# The density, mean nearest-neighbour distance, formation energy and maximum atomic spin moment of crystals that contain oxygen

The table lists 11 crystals that contain oxygen. For each one it gives the density, mean nearest-neighbour distance, formation energy and maximum atomic spin moment. All values were calculated with PBE in VASP.

\begin{tabular}{lrrrrr}
\hline
crystal & structure & density (g/cm³) & mean nearest-neighbour distance (Å) & formation energy (eV/atom) & max. spin moment of an atom (μB) \\
\hline
MgMnO2 & R3m & 3.6 & 2.0188 & -1.9457 & 4.40 \\
Mn3SeO6 & R-3 & 5.0 & 1.9967 & -1.1918 & 3.97 \\
FePO4 & P3\_121 & 2.8 & 1.6020 & -1.8461 & 3.97 \\
SrMn4PbO6 & Cmmm & 5.7 & 2.0464 & -1.5382 & 3.60 \\
NdTiSO2 & P4/mmm & 5.6 & 2.2346 & -2.5364 & 3.23 \\
TiCoO3 & R-3 & 5.0 & 1.9191 & -2.1075 & 2.54 \\
V3O2F4 & Pmn2\_1 & 4.1 & 1.9743 & -2.5504 & 2.22 \\
ZrFePb2O6 & Fm-3m & 8.6 & 2.1025 & -1.7827 & 1.62 \\
Ti2BiSbO6 & Cm & 6.2 & 1.9838 & -2.0107 & 0.65 \\
LaYTi2O6 & P-3m1 & 5.1 & 2.0566 & -3.1435 & 0.15 \\
CaOsTeO2 & P4/mmm & 7.0 & 2.3280 & -0.7968 & 0.10 \\
\hline
\end{tabular}

MgMnO2 has the largest maximum atomic spin moment in the table, at 4.40 μB. CaOsTeO2 has the smallest, at 0.10 μB. Sort the crystals by density, and the maximum atomic spin moment mostly falls as you go. Not every crystal fits. SrMn4PbO6 has a higher density than V3O2F4, 5.7 g/cm³ against 4.1 g/cm³. Yet its maximum atomic spin moment is larger, 3.60 μB against 2.22 μB. The 3 crystals that contain manganese have a mean maximum atomic spin moment of 3.99 μB. The others average 1.81 μB.

Volumes from PBE tend to be a little too large. As a result, the densities come out slightly low. Calculations like these cannot tell whether every one of these crystals can actually be made. Some exist only on paper.